Table of net spin moments per atom for crystals of space group R3

I calculated the net spin moments per atom for 9 crystals of space group R3 with r2SCAN, using VASP, and list the results below. I took the structures from an earlier relaxation at the PBE+U level. I did not calculate the mean atomic mass. It follows from the chemical formula.

| crystal | net moment per atom (μB) | mean atomic mass (u) |
|---|---|---|
| Al3FeB6O15 | 0.20 | 17.7 |
| Li2Ti3NiO8 | 0.00 | 24.6 |
| NbVMnO6 | 0.18 | 32.8 |
| Mn3Cd3B4O12 | 0.23 | 33.5 |
| MnNi2SeO6 | 0.50 | 34.7 |
| CsMnAs3O9 | 0.00 | 39.8 |
| GaCo2SbO6 | 0.20 | 40.5 |
| Mn2FeWO6 | 0.40 | 44.6 |
| Zn2CoWO6 | 0.00 | 47.0 |

Sorting by net spin moment per atom does not bring the mean atomic mass into any clear order. Taking only the 5 crystals that contain manganese, the mean net spin moment per atom is 0.26 μB, compared with 0.10 μB for all other entries.